**Calculated formation energy, density and lattice parameter a, crystals of space group R-3 that contain selenium**

For 8 crystals of space group R-3 that contain selenium I ran LDA calculations in SIESTA. The table gives the resulting formation energy, density and lattice parameter a.

| crystal | formation energy (eV/atom) | density (g/cm³) | a (Å) |
|---|---|---|---|
| Ir3RuSe8 | −0.2679 | 10.117 | 8.476 |
| AlGaSe3 | −0.6805 | 5.385 | 6.420 |
| Zr2TiSe6 | −1.3275 | 5.748 | 6.307 |
| TiSn2Se6 | −0.5719 | 5.962 | 6.599 |
| TiNb2Se6 | −0.9819 | 6.349 | 5.960 |
| TiW2Se6 | −0.5850 | 8.335 | 5.792 |
| MoSn2Se6 | −0.3730 | 6.308 | 6.709 |
| IrRu3Se8 | −0.4130 | 8.908 | 8.413 |

The formation energy is highest for Ir3RuSe8, with −0.2679 eV/atom, and lowest for Zr2TiSe6, with −1.3275 eV/atom. The formation energy and the lattice parameter a tend to rise together in this table. TiW2Se6 and Zr2TiSe6 go against this. TiW2Se6 has the higher formation energy (−0.5850 eV/atom against −1.3275 eV/atom), yet its lattice parameter a is smaller: 5.792 Å against 6.307 Å.